### Table of maximum atomic spin moment and maximum gap near the Fermi level for point defects in crystals that contain niobium

For 13 point defects in crystals that contain niobium, the maximum atomic spin moment and maximum gap near the Fermi level were computed with PBEsol using VASP, and the results are collected in the following table.

| crystal | crystal structure | defect | max. spin moment of an atom (μB) | max. gap near the Fermi level (eV) |
|---|---|---|---|---|
| NaNbO3 | R-3 | Na vacancy, cell of 39 atoms | 0.088 | 4.0 |
| Ba4Nb2O9 | P6_3/m | K-doped, cell of 30 atoms | 0.105 | 3.9 |
| LaYNb2O8 | C2 | Hf-doped, cell of 24 atoms | 0.152 | 3.5 |
| NbInO4 | P2/c | In-on-Nb antisite, cell of 24 atoms | 0.296 | 3.2 |
| NbInSi2O8 | I-4m2 | Nb-on-Si antisite (site 1 of 2), cell of 36 atoms | 0.237 | 3.1 |
| NaLiNb2O6 | R3 | Cl-doped, cell of 40 atoms | 0.363 | 3.0 |
| Lu2NbVO8 | I-4 | Li interstitial, cell of 25 atoms | 0.482 | 2.8 |
| Li7NbO6 | R3 | Nb interstitial, cell of 29 atoms | 0.573 | 2.4 |
| YNbO4 | P2/c | 6.25% N | 0.411 | 2.2 |
| Na2TaNbO6 | R-3 | Na-on-Nb antisite, cell of 40 atoms | 0.370 | 2.0 |
| Li3NbS4 | P-43m | 6.25% As | 0.290 | 1.9 |
| Cs2NbCuSe4 | Fddd | 25% Zn | 0.339 | 1.5 |
| NbFeO4 | I-4m2 | Co-doped, cell of 36 atoms | 3.660 | 0.3 |

An inverse relation between maximum gap near the Fermi level and maximum atomic spin moment is observed: a larger maximum gap near the Fermi level mostly goes with a smaller maximum atomic spin moment. This does not hold for the Li interstitial in Lu2NbVO8 compared with Li3NbS4 with 6.25% As. With a larger maximum gap near the Fermi level, 2.8 eV versus 1.9 eV, the Li interstitial in Lu2NbVO8 nonetheless has a larger maximum atomic spin moment, 0.482 μB versus 0.290 μB.